**Computed distance to the site's neighbours, maximum gap near the Fermi level and change in volume per atom for point defects in crystals that contain carbon**

Below are 10 point defects in crystals that contain carbon with their distance to the site's neighbours, maximum gap near the Fermi level and change in volume per atom, calculated with PBEsol using the unnamed code.

\begin{tabular}{lrrrrr}
\hline
crystal & crystal structure & defect & mean distance to neighbours (Å) & max. gap near the Fermi level (eV) & change in volume (\%) \\
\hline
LaCO & C2/m & Gd-doped, cell of 24 atoms & 2.316 & 2.746 & -1.86 \\
CuCSN & R3m & 6.25\% Cd & 2.261 & 1.254 & 3.04 \\
TiSiC2 & R3m & Zr-doped, −1\% biaxial strain in the (0001) plane, cell of 64 atoms & 2.123 & 1.145 & 0.48 \\
LiH3C3N3ClO3 & R3m & Se-doped, cell of 56 atoms & 2.120 & 2.983 & 2.19 \\
Al4C3 & R-3m & Tl-doped, cell of 49 atoms & 2.088 & 1.416 & 1.82 \\
SiC & P6\_3mc & B-doped, cell of 48 atoms & 1.946 & 1.268 & 0.90 \\
HfSi7C8 & Pm & 6.25\% N & 1.942 & 1.498 & -0.54 \\
Si4SnC5 & R3m & P-doped, cell of 40 atoms & 1.848 & 0.959 & -0.64 \\
C & diamond & 3.12\% N & 1.588 & 3.437 & 0.51 \\
K2CO3 & C2/c & 8.33\% B & 1.366 & 3.836 & 0.41 \\
\hline
\end{tabular}

There is no obvious link between the change in volume per atom and the distance to the site's neighbours here. The largest change in volume per atom belongs to CuCSN with 6.25% Cd (3.04 %), the smallest change in volume per atom to Gd-doped LaCO (-1.86 %).